For 7 films with (11-20) faces, the ionisation energy, mean nearest-neighbour distance, surface energy and electron affinity were calculated with PBEsol in the unnamed code, and the results are collected below.

| crystal | crystal structure | film | ionisation energy (eV) | mean nearest-neighbour distance (Å) | surface energy (J/m²) | electron affinity (eV) |
|---|---|---|---|---|---|---|
| ZnCd2HgO4(11-20) | P3m1 | 8.7 Å | 5.7 | 2.04 | 0.535 | 5.117 |
| WSiC2(11-20) | P3m1 | 7.7 Å | 4.9 | 1.89 | 2.289 | 4.759 |
| InCdSbS(11-20) | R3m | 11.0 Å | 4.9 | 2.58 | 0.298 | 4.109 |
| RbCd4As3(11-20) | R-3m | 8.9 Å | 4.1 | 2.74 | 0.411 | 3.972 |
| ScGaO3(11-20) | R3c | 5.2 Å | 6.6 | 1.93 | 1.310 | 3.654 |
| Mg4Se3S(11-20) | P-6m2 | 8.9 Å | 5.5 | 2.52 | 0.453 | 3.228 |
| Sr2Au2AsP(11-20) | P-6m2 | 4.4 Å | 3.7 | 2.62 | 0.885 | 2.941 |

On the whole, the surface energy is lower where the mean nearest-neighbour distance is larger, although the rule is not strict. One exception is Sr2Au2AsP(11-20), which has a larger mean nearest-neighbour distance than Mg4Se3S(11-20) (2.62 Å against 2.52 Å) but a higher surface energy (0.885 J/m² against 0.453 J/m²). Among the crystals, 3 contain cadmium. Their surface energy averages 0.415 J/m², while that of the others averages 1.234 J/m².